Using VASP with PBEsol, the electron affinity, minimum direct gap and surface energy of 10 films with (100) faces were calculated, and they are listed in the following table.

```
crystal          crystal structure   film  electron affinity (eV)  minimum direct gap (eV)  surface energy (J/m²)
SnPb2TeSe2(100)               Imm2  8.7 Å                     3.9                      0.5                  0.291
MgCd4Se5(100)                I-4m2  6.4 Å                     4.1                      1.6                  0.399
GeSnO4(100)                 Pmn2_1  9.2 Å                     6.2                      0.5                  1.711
AlGaInSb3(100)                Imm2  4.4 Å                     3.9                      0.9                  0.460
Cd3Hg2Te5(100)               I-4m2  6.9 Å                     4.0                      1.0                  0.250
RbLiS(100)                  P4/nmm  8.7 Å                     1.5                      2.3                  0.404
CdHg4Te5(100)                I-4m2  4.6 Å                     3.7                      1.3                  0.170
CaLi2SiO4(100)               I-42m  7.5 Å                     3.2                      3.7                  1.110
Na5Br2Cl3(100)                C2/m  4.5 Å                     1.9                      4.7                  0.196
BaLiTeF(100)                P4/nmm  4.5 Å                     2.6                      2.2                  0.519
```

- The electron affinity of GeSnO4(100), 6.2 eV, is the largest value in the table, and that of RbLiS(100), 1.5 eV, is the smallest.
- The minimum direct gap and the electron affinity tend to move in opposite directions: a larger minimum direct gap usually goes with a smaller electron affinity.
- An exception is MgCd4Se5(100), whose minimum direct gap of 1.6 eV is larger than that of SnPb2TeSe2(100) (0.5 eV), while its electron affinity, 4.1 eV, is larger than that of SnPb2TeSe2(100), 3.9 eV.
- Taking the 3 crystals that contain lithium separately, their mean electron affinity is 2.4 eV, compared with 4.0 eV for the remaining crystals.